We calculate shear modulus and elastic constant C44 for 13 crystals of space group R-3m with PET-MAD-S 1.6+D3(BJ), using UPET, and list them below. The calculations do not produce the mean atomic mass. The formula determines it.

| crystal | shear modulus (GPa) | mean atomic mass (u) | C44 (GPa) |
|---|---|---|---|
| MgBr2 | 12.7 | 61.37 | 5.64 |
| MgCl2 | 14.4 | 31.74 | 6.13 |
| Bi2Se3 | 19.2 | 130.97 | 19.64 |
| Sb2S3 | 20.1 | 67.94 | 23.08 |
| KSbS2 | 25.6 | 56.24 | 30.22 |
| InP | 28.9 | 72.90 | 24.83 |
| KYS2 | 32.7 | 48.03 | 32.19 |
| KCoO2 | 89.2 | 32.51 | 71.70 |
| BP | 156.1 | 20.89 | 135.88 |
| Sc2Al2InN5 | 158.0 | 32.87 | 149.54 |
| ScAl2InN4 | 158.2 | 33.72 | 145.99 |
| YSc3Al4N8 | 161.9 | 27.73 | 154.03 |
| MgGeN2 | 163.8 | 31.24 | 149.21 |

Across the table, elastic constants C44 and shear moduli mostly rise together. Exceptions exist, among them KSbS2 and InP. The elastic constant C44 of KSbS2 is higher (30.22 GPa versus 24.83 GPa), while its shear modulus is lower (25.6 GPa versus 28.9 GPa).